# Computed values for crystals of four elements: shear modulus, density, longitudinal speed of sound and Debye temperature

The following table contains the shear modulus, density, longitudinal speed of sound and Debye temperature of 10 crystals of four elements. None of the values are measured. They were obtained from calculations with MACE-MPA-0+D3(BJ) in MACE. Whether all of these crystals can be prepared is not something calculations of this kind can show. Some of them have so far been described only in theory.

| crystal | structure | shear modulus (GPa) | density (g/cm³) | longitudinal speed of sound (km/s) | elastic Debye temperature (K) |
|---|---|---|---|---|---|
| InSiCN | P3m1 | 79.8 | 5.62 | 6.988 | 540 |
| Ca3Ag3As2P | P-62m | 42.4 | 5.68 | 4.815 | 331 |
| Al2GaB2As5 | Imm2 | 39.2 | 4.61 | 5.565 | 366 |
| YScTa2O8 | P2 | 35.1 | 7.00 | 5.069 | 326 |
| Zn2Ga2CdO6 | R3m | 32.9 | 6.01 | 5.628 | 344 |
| Sn4TeSeS6 | R3m | 25.4 | 4.99 | 3.981 | 258 |
| In5SbAs2P2 | I-4m2 | 21.4 | 5.26 | 4.096 | 220 |
| CuSiBiS | R3m | 20.8 | 6.14 | 3.870 | 218 |
| Na2Sb2Te3Se | Pm | 18.1 | 5.40 | 3.283 | 198 |
| Zn3Hg3Te5Se | P3m1 | 15.0 | 6.79 | 3.133 | 159 |

In this set, InSiCN stands at the top in shear modulus, with 79.8 GPa, and Zn3Hg3Te5Se at the bottom, with 15.0 GPa. As a rule, though not without exceptions, the crystals whose Debye temperature is higher are also those whose shear modulus is higher.

Not every pair follows this rule. With 366 K against 331 K, Al2GaB2As5 has a higher Debye temperature than Ca3Ag3As2P, but its shear modulus is lower: 39.2 GPa compared with 42.4 GPa. Of the crystals listed, 3 contain selenium. Their mean shear modulus is 19.5 GPa, while the mean for all others is 38.8 GPa.